Density of states near the Fermi level and density of crystals that contain indium

Here are 16 crystals that contain indium with their density of states near the Fermi level and density. The values come from PBE calculations run in VASP. Mean atomic mass is listed for reference. It follows from the formula.

```
crystal,structure,DOS within 0.2 eV of the Fermi level (states/eV per atom),mean atomic mass (u),density (g/cm³)
InAuPdSn,P3m1,0.537,134,10.180
LuInAg2,Heusler,0.358,126,10.059
Sc2InBi3,P-6m2,0.516,139,7.739
TiIn3N4,Pm-3m,0.316,56,7.501
InCdSn2,Heusler,0.554,116,7.179
In4Cu,Ccce,0.387,105,7.173
InSn,P4/mmm,0.502,117,6.979
In3As2N,Immm,0.263,85,6.964
Zn5In,R32,0.240,74,6.832
In2TeS,P4/mmm,0.488,97,6.319
In3P2N,Immm,0.278,70,6.298
InSe,rock salt,0.521,97,6.186
LiLa2ZnIn2,P-6m2,1.121,97,6.076
Sc6In2CN,Fm-3m,0.364,53,4.742
Sc4GaIn,P-6m2,1.345,61,4.588
Ca6InAu,C2/m,1.015,69,3.350
```

On the whole, mean atomic mass goes up with density: where the density is higher, the mean atomic mass tends to be higher too. TiIn3N4 and InSe go against this. TiIn3N4 has the higher density of the two (7.501 g/cm³ against 6.186 g/cm³), yet its mean atomic mass is lower: 56 u against 97 u. The atoms of InSe take up more room than those of TiIn3N4 (26.011 Å³ against 12.407 Å³ per atom). That alone makes InSe the less dense crystal, even though its atoms are heavier, because density is mean atomic mass over volume per atom.